Computed minimum direct gap, lattice parameter a and Debye temperature for crystals with the zinc-blende structure

We report here the minimum direct gap, lattice parameter a and Debye temperature of 16 crystals with the zinc-blende structure, each calculated with PBEsol in Quantum ESPRESSO.

| crystal | minimum direct gap (eV) | a (Å) | elastic Debye temperature (K) |
|---|---|---|---|
| BN | 8.858 | 3.6072 | 1901 |
| BP | 3.379 | 4.5206 | 1065 |
| GeC | 3.416 | 4.5641 | 728 |
| MgO | 3.508 | 4.5759 | 590 |
| ScN | 2.358 | 4.8399 | 496 |
| GaP | 1.803 | 5.4368 | 434 |
| LiCl | 5.886 | 5.4401 | 264 |
| AlP | 3.133 | 5.4675 | 536 |
| ZnSe | 1.242 | 5.6296 | 274 |
| MgS | 3.329 | 5.6481 | 351 |
| AlAs | 1.897 | 5.6738 | 382 |
| LiBr | 4.857 | 5.8064 | 167 |
| AgBr | 0.888 | 6.1412 | 93 |
| LiI | 4.320 | 6.3300 | 123 |
| MgTe | 2.351 | 6.4393 | 183 |
| CsF | 5.290 | 6.4916 | 83 |

A larger lattice parameter a mostly goes together with a lower Debye temperature. Exceptions do occur. AlAs has a larger lattice parameter a than LiCl (5.6738 Å against 5.4401 Å), yet its Debye temperature is higher (382 K against 264 K). The Debye temperature ranges from 83 K for CsF to 1901 K for BN.